# Table of band gap and mean nearest-neighbour distance for crystals that contain fluorine

This table gathers calculated band gap and mean nearest-neighbour distance for 15 crystals that contain fluorine. The calculations were done in SIESTA with PBE+SOC. The mean atomic mass simply follows from each formula and does not come from the calculations.

```
crystal           structure  band gap (eV)  mean nearest-neighbour distance (Å)  mean atomic mass (u)
CsCaF3     cubic perovskite          7.000                               2.4606                  46.0
NaF               rock salt          5.997                               2.3576                  21.0
CsF                P6_3/mmc          4.760                               2.9054                  76.0
CsF             zinc blende          4.552                               2.8540                  76.0
CsCdF3     cubic perovskite          3.343                               2.4439                  60.5
RbCdF3     cubic perovskite          3.201                               2.4335                  51.0
NaClF2                 R-3m          2.562                               2.0051                  24.1
NaIF2                  R-3m          2.078                               2.1640                  47.0
Cs2CdHgF6             Fm-3m          2.026                               2.4668                  69.3
CsPbF3     cubic perovskite          1.822                               2.6337                  79.4
BaSrNF                  R3m          1.694                               2.6858                  64.5
CsHgF3     cubic perovskite          0.984                               2.4976                  78.1
Li2F              CdI2 type          0.000                               2.0466                  11.0
Na2F              CdI2 type          0.000                               2.4003                  21.7
Ag2F              CdI2 type          0.000                               2.4848                  78.2
```

We see no clear link between the band gap and the mean atomic mass among these crystals.